## Mean nearest-neighbour distance and work function of films that contain aluminium

What follows are calculated mean nearest-neighbour distance and work function for 11 films that contain aluminium. I did the calculations in VASP at the PBEsol level.

| crystal | crystal structure | film | mean nearest-neighbour distance (Å) | work function (eV) |
|---|---|---|---|---|
| AlIr(110) | – | 11 Å, Al at the surface | 2.54 | 5.15 |
| AlAg2(0001) | – | 7 Å, Ag at the surface | 2.80 | 4.75 |
| Al3Ni2Si(100) | – | 13 Å, Si at the surface | 2.47 | 4.80 |
| Al4NiCu(001) | – | 13 Å, Ni at the surface | 2.52 | 4.44 |
| Al2Cu(110) | – | 12 Å, Al at the surface | 2.48 | 4.52 |
| Al3Sn(100) | I4/mmm | 6.4 Å | 2.95 | 4.26 |
| Al4Ag(10-11) | R-3m | 7.5 Å | 2.67 | 4.32 |
| MgAl2(10-11) | P-3m1 | 5.1 Å | 2.74 | 4.00 |
| Al4Co(001) | I4/m | 5.7 Å | 2.53 | 4.52 |
| Al4Ni3(110) | C2/m | 7.2 Å | 2.36 | 4.16 |
| AlCuAg(11-20) | P3m1 | 4.2 Å | 2.53 | 4.53 |

The spread in work function is set by AlIr(110), at 5.15 eV, and MgAl2(10-11), at 4.00 eV. I looked for a trend between work function and mean nearest-neighbour distance, but the values look scattered.